**Gallium-doped crystals: distance to the site's neighbours and change in volume per atom**

This table contains distance to the site's neighbours and change in volume per atom of 9 gallium-doped crystals. The values come from r2SCAN calculations run in VASP 6.6.1.

| crystal | crystal structure | defect | mean distance to neighbours (Å) | change in volume (%) |
|---|---|---|---|---|
| HfB2 | P6/mmm | Ga-doped, cell of 24 atoms | 1.987 | 4.506 |
| ReB2 | P6_3/mmc | Ga-doped, cell of 24 atoms | 2.024 | 4.367 |
| Ni3Pb2S2 | R-3m | Ga-doped, cell of 28 atoms | 2.362 | 2.258 |
| TaSi2 | P6_222 | Ga-doped, cell of 27 atoms | 2.861 | 0.684 |
| Si7Sn | P-4m2 | Ga-doped, cell of 32 atoms | 2.401 | 0.408 |
| AlIr | CsCl type | Ga-doped, cell of 32 atoms | 2.603 | 0.217 |
| Li2AuGe | F-43m | Ga-doped, cell of 32 atoms | 2.694 | -0.080 |
| Sn | diamond | Ga-doped, cell of 32 atoms | 2.667 | -1.407 |
| PbSe | rock salt | Ga-doped, cell of 32 atoms | 2.937 | -1.662 |

Crystals with a larger change in volume per atom tend to have a smaller distance to the site's neighbours. Ga-doped TaSi2 and Ga-doped AlIr do not follow this tendency. Ga-doped TaSi2 has the larger change in volume per atom (0.684 % against 0.217 %), but its distance to the site's neighbours is larger (2.861 Å against 2.603 Å). The largest change in volume per atom in the table belongs to Ga-doped HfB2 (4.506 %), the smallest to Ga-doped PbSe (-1.662 %).